### A comparison of density and density of states near the Fermi level across crystals of three elements

The following table lists 18 crystals of three elements together with their density and density of states near the Fermi level, values that were obtained from PBE calculations carried out in SIESTA.

```
crystal            density (g/cm³)  DOS within 0.2 eV of the Fermi level (states/eV per atom)
Al2CoNi2 (Imm2)               6.39                                                      0.993
TaNb3W4 (Cmmm)               14.52                                                      0.700
Zr3Cu4Ge2 (P-62m)             7.67                                                      0.376
Zr4MoN5 (R-3m)                7.47                                                      0.458
Ba3Al2Si2 (Immm)              3.92                                                      0.445
AuSbS2 (R-3m)                 7.45                                                      0.262
Y3Si2F (P-4m2)                4.01                                                      0.761
Ni2AgSn (Heusler)             9.67                                                      0.608
Ti4NbN5 (R-3m)                5.94                                                      0.451
Ba3Cd2Bi3 (P-4m2)             6.73                                                      0.351
Ta5VN3 (Cm)                  14.08                                                      0.414
Al3CuPt (P3m1)                7.06                                                      0.205
AlNi4Si (P-6m2)               7.04                                                      0.551
VWSi4 (Cmmm)                  7.18                                                      0.329
Ti2AlCu (P3m1)                4.92                                                      0.600
Ti2MnFe (P4/mmm)              6.51                                                      0.592
CaCu2Ge2 (I4/mmm)             5.80                                                      0.319
Zr3MoSi4 (Pm)                 5.92                                                      0.576
```

- The highest density in the table is found for TaNb3W4, namely 14.52 g/cm³, and the lowest for Ba3Al2Si2, namely 3.92 g/cm³.
- For the crystals considered here, knowing the density of states near the Fermi level says little about the density, as no consistent relation between them can be seen.
- Ni2AgSn and Ti2AlCu share almost the same density of states near the Fermi level (0.608 states/eV per atom as against 0.600 states/eV per atom), and yet the density of Ni2AgSn, 9.67 g/cm³, stands clearly apart from the 4.92 g/cm³ of Ti2AlCu.